# Maximum zone-centre phonon frequency without LO shift, minimum optical phonon frequency and elastic constant C33 of crystals that contain gallium

The table below lists the maximum zone-centre phonon frequency without LO shift, minimum optical phonon frequency and elastic constant C33 of 15 crystals that contain gallium, all calculated with SevenNet-0 in SevenNet 0.13.0.

```
crystal             max. phonon at Γ, no LO shift (cm⁻¹)  min. optical phonon at Γ (cm⁻¹)  C33 (GPa)
ScGaO3 (R32)                                      630.75                           159.12     271.88
LiGaSn2O6 (R3)                                    620.02                           132.53     207.17
GaInP2 (P-4m2)                                    311.41                            86.10      99.65
Ga6AsP5 (R3)                                      317.62                            80.30     127.49
LaGa2BiO6 (P-3m1)                                 659.22                            61.58     207.22
Ga5InAs6 (R3)                                     217.21                            59.12     103.30
Sc2GaInO6 (P-3m1)                                 609.22                            56.52     257.80
LuGaIn2 (P4/mmm)                                  105.12                            55.53      53.53
GaBiO3 (P6_3/mmc)                                 620.72                            52.02     216.34
YAl4GaN6 (P3m1)                                   768.98                            42.94     286.70
ScGaCu2O4 (P-3m1)                                 702.22                            40.67     393.41
AlGa2In2As5 (R3m)                                 299.49                            30.66      87.91
Gd2GaAu2Sb (P-6m2)                                179.11                           -56.32      55.92
GaCuF4 (R-3m)                                     454.88                           -71.18     129.12
Sc2GaInO6 (P-6m2)                                 678.21                          -115.04     217.20
```

The highest elastic constant C33 belongs to ScGaCu2O4 (393.41 GPa) and the lowest to LuGaIn2 (53.53 GPa). Crystals with a higher maximum zone-centre phonon frequency without LO shift mostly have a higher elastic constant C33 as well.

Compare LaGa2BiO6 with Sc2GaInO6 (P-3m1). The maximum zone-centre phonon frequency without LO shift is higher for LaGa2BiO6, 659.22 cm⁻¹ against 609.22 cm⁻¹, and still the elastic constant C33 of LaGa2BiO6 is lower: 207.22 GPa against 257.80 GPa. Split the table in two: 4 crystals contain scandium and average an elastic constant C33 of 285.07 GPa, and the remaining ones average 143.12 GPa. Negative numbers in the phonon column do not describe real vibrations. They represent imaginary frequencies, which reveal that the structure is unstable in this form.